This table covers 6 sheets that contain arsenic. The layer spacing, density of states near the Fermi level and mean nearest-neighbour distance shown for each were computed with PBE+D3(BJ), and the runs were done in the unnamed plane-wave code.

```
crystal,form,layer spacing (Å),DOS within 0.2 eV of the Fermi level (states/eV per atom),mean nearest-neighbour distance (Å)
Sb4As3Br3,2 layers,9.46,0.131,2.806
Hg2AsI,2 layers,7.65,0.092,2.692
As4P3I3,4 layers,7.15,0.338,2.463
ZnCuAsBr,4 layers,7.00,0.250,2.420
TaAsCl,2 layers,6.96,0.500,2.586
TaAsBr,4 layers,6.31,0.980,2.603
```

In this table, TaAsBr has the highest density of states near the Fermi level, at 0.980 states/eV per atom, and Hg2AsI the lowest, at 0.092 states/eV per atom. In general, crystals with a larger layer spacing have a lower density of states near the Fermi level, although the relation is only approximate. Compare Sb4As3Br3 and Hg2AsI. The layer spacing is larger for Sb4As3Br3 (9.46 Å against 7.65 Å), but the density of states near the Fermi level of Sb4As3Br3 is higher (0.131 states/eV per atom against 0.092 states/eV per atom), contrary to the trend.